## Density and volume per atom of crystals that contain silicon

Here we look at 12 crystals that contain silicon. Their density and volume per atom were calculated in the unnamed plane-wave code with PBEsol, and the table below shows the results. Keep in mind that the mean atomic mass needs no calculation at all: the formula alone determines it.

| crystal | density (g/cm³) | mean atomic mass (u) | volume per atom (Å³) |
|---|---|---|---|
| Si5Ge3Sn2 (Imm2) | 4.224 | 59.57 | 23.4 |
| WSiGe2O8 (P3m1) | 3.051 | 40.43 | 22.0 |
| Y2NiSiS6 (P4/mmm) | 4.235 | 45.70 | 17.9 |
| ZrTi2NbSi6Ge2 (C222) | 5.492 | 49.47 | 15.0 |
| Si5Sn2C (Cmm2) | 4.011 | 48.73 | 20.2 |
| Hf3TaSiGe (C2) | 12.736 | 136.19 | 17.8 |
| Ti3Si (P4_2/n) | 4.500 | 42.92 | 15.8 |
| SiGeSn2O8 (Pm) | 6.230 | 38.84 | 10.4 |
| Co3Pd2Si10 (R-3m) | 5.418 | 44.70 | 13.7 |
| Co3Ni2Si10 (R-3m) | 5.041 | 38.34 | 12.6 |
| SiGe4 (Imm2) | 4.771 | 63.72 | 22.2 |
| W6Si2Ge (P-62m) | 15.448 | 136.87 | 14.7 |

The volume per atom is largest for Si5Ge3Sn2, at 23.4 Å³, and smallest for SiGeSn2O8, at 10.4 Å³. If you plot the density against the volume per atom, most points follow a falling trend, so a larger volume per atom usually means a lower density. Contrary to this tendency, Hf3TaSiGe has a larger volume per atom than Co3Ni2Si10 (17.8 Å³ against 12.6 Å³), while its density is higher (12.736 g/cm³ against 5.041 g/cm³). Although Hf3TaSiGe has the larger volume per atom, it is the denser of the two, because its atoms are heavier on average: 136.19 u against 38.34 u for Co3Ni2Si10. Since density is the mean atomic mass divided by the volume per atom, this difference in mass accounts for the result. In volume per atom, Y2NiSiS6 and Hf3TaSiGe hardly differ (17.9 Å³ against 17.8 Å³). In density, however, they do: 4.235 g/cm³ for Y2NiSiS6, 12.736 g/cm³ for Hf3TaSiGe. Keep in mind that these calculations say nothing about whether every crystal here can be made, and some are known only on paper.